Ran 8 films with (110) faces that contain palladium in UPET with PET-OMat-S. The table lists the resulting mean nearest-neighbour distance and surface energy.

```
crystal        crystal structure    film  mean nearest-neighbour distance (Å)  surface energy (J/m²)
NiPd(110)                 P4/mmm   5.8 Å                               2.5763                    1.8
HfPd2(110)                I4/mmm   7.3 Å                               2.7397                    1.4
ThPdSn(110)         half-Heusler   7.1 Å                               2.8493                    1.2
Mn2CoPd(110)              P4/mmm   6.2 Å                               2.5181                    1.8
Fe3Pd2Pt(110)             P4/mmm   5.8 Å                               2.6290                    1.9
Fe2PdPt(110)                Pmmm   6.6 Å                               2.6258                    1.7
TiPdSi2(110)              Pmc2_1   8.8 Å                               2.4834                    1.1
AlPd(110)              CsCl type  10.9 Å                               2.6115                    1.1
```

Mean nearest-neighbour distance and surface energy do not follow each other here in any clear way. For mean nearest-neighbour distance, ThPdSn(110) is at the top with 2.8493 Å and TiPdSi2(110) at the bottom with 2.4834 Å.